**Calculated density of states near the Fermi level, change in volume per atom and distance to the site's neighbours of point defects in crystals that contain iridium**

In the table, calculated values of the density of states near the Fermi level, change in volume per atom and distance to the site's neighbours are given for 8 point defects in crystals that contain iridium. The calculations were performed with VASP 6.6.1 at the PBEsol level.

| crystal | crystal structure | defect | DOS within 0.4 eV of the Fermi level (states/eV per atom) | change in volume (%) | mean distance to neighbours (Å) |
|---|---|---|---|---|---|
| LiGa2Ir | Heusler | Ge-doped, cell of 32 atoms | 0.4 | 0.2 | 2.5852 |
| V6CoIr | Pm-3 | Fe-doped, cell of 32 atoms | 0.9 | 0.0 | 2.5918 |
| PtIr3 | Pmmn | 25% Au | 1.1 | 0.7 | 2.7553 |
| Cr3Ir | Pm-3n | 25% Ru | 1.3 | -0.3 | 2.5522 |
| Al4NiPt2Ir | Pmm2 | 6.25% Cd | 0.4 | 1.7 | 2.8794 |
| RhIrO4 | Pmn2_1 | 12.5% N | 0.4 | 0.3 | 1.9039 |
| LaIr2 | cubic Laves | Hf-doped, cell of 24 atoms | 0.7 | -1.3 | 3.1263 |
| CoIrSi4 | R-3m | Fe-doped, cell of 24 atoms | 0.4 | -2.5 | 2.3097 |

The distance to the site's neighbours ranges from 1.9039 Å for RhIrO4 with 12.5% N to 3.1263 Å for Hf-doped LaIr2. The density of states near the Fermi level and the distance to the site's neighbours appear to be unrelated within this set.